# Data on densities of states near the Fermi level for crystals with the rock-salt structure

The table lists densities of states near the Fermi level for 12 crystals with the rock-salt structure, calculated with LDA in GPAW. The crystal structures were relaxed beforehand with r2SCAN. Mean atomic mass: obtained from the formula, not computed.

```
crystal  DOS within 0.2 eV of the Fermi level (states/eV per atom)  mean atomic mass (u)
LuBi                                                         0.152                   192
SnAs                                                         0.327                    97
TaC                                                          0.311                    96
CdSe                                                         0.364                    96
InAs                                                         0.594                    95
CdO                                                          0.244                    64
ScAs                                                         0.141                    60
ZrC                                                          0.157                    52
GaP                                                          0.538                    50
ScS                                                          0.545                    39
BP                                                           0.379                    21
SiC                                                          0.152                    20
```

Sorting the entries by density of states near the Fermi level does not bring the mean atomic mass into any clear order.